Computed density and mean nearest-neighbour distance for crystals that contain iron

The following table contains calculated density and mean nearest-neighbour distance for 10 crystals that contain iron. The calculations were done with PET-OMat-S in UPET.

```
crystal              density (g/cm³)  mean nearest-neighbour distance (Å)
Fe4SbAs3S4 (P1)                6.421                               2.2647
Fe5Si3 (P6_3/mcm)              6.665                               2.3186
AlFe5Si4 (P4/mmm)              6.502                               2.3722
Fe2Si (P-3m1)                  7.259                               2.3780
FeCo3 (Fm-3m)                  8.597                               2.4437
FeCo2Ni3 (C2/m)                8.836                               2.4580
FeCoNi2 (Pmmm)                 8.741                               2.4593
Fe6Si2GeSn3 (P-6m2)            7.237                               2.4750
Fe2Co4GePb (P4/mmm)           10.095                               2.5129
FeNi4Pt2 (R-3m)               12.997                               2.5284
```

In general, the density is higher where the mean nearest-neighbour distance is larger, though not in every case. This does not hold for Fe6Si2GeSn3 and FeCo3. Although the mean nearest-neighbour distance of Fe6Si2GeSn3 is larger (2.4750 Å compared with 2.4437 Å), its density of 7.237 g/cm³ is lower than the 8.597 g/cm³ of FeCo3. In this set, the density is highest for FeNi4Pt2 and lowest for Fe4SbAs3S4.